Calculation results for crystals of space group Fmm2, maximum atomic spin moment and formation energy

Calculations with PBE in VASP 6.6.1 gave the maximum atomic spin moment and formation energy of 10 crystals of space group Fmm2. These values are collected in the table. Mean atomic mass depends only on the formula. It is not a result of the calculations.

```
crystal        max. spin moment of an atom (μB)  formation energy (eV/atom)  mean atomic mass (u)
La6Cr6P17                                  2.93                      -0.678                  57.7
V4Co2Ni2Si3Ge                              0.51                      -0.402                  49.7
V4Co2Ni2SiGe3                              0.60                      -0.333                  57.1
FeNi3B2                                    1.88                      -0.248                  42.3
FePd3B2                                    2.56                      -0.029                  66.1
Ni2OsSn7                                   0.00                      -0.028                 113.9
FeNi2Sn7                                   1.15                      -0.022                 100.4
FePt3B2                                    2.57                       0.000                 110.5
Mn4CoGeC2                                  1.55                       0.115                  46.9
Zn9Cr3Tl                                   2.78                       0.127                  73.0
```

In maximum atomic spin moment, La6Cr6P17 leads the table with 2.93 μB. Ni2OsSn7 comes last with 0.00 μB. The table shows no clear relation between the maximum atomic spin moment and the formation energy. Split the table in two. The 5 crystals that contain nickel average 0.83 μB in maximum atomic spin moment. The others average 2.48 μB.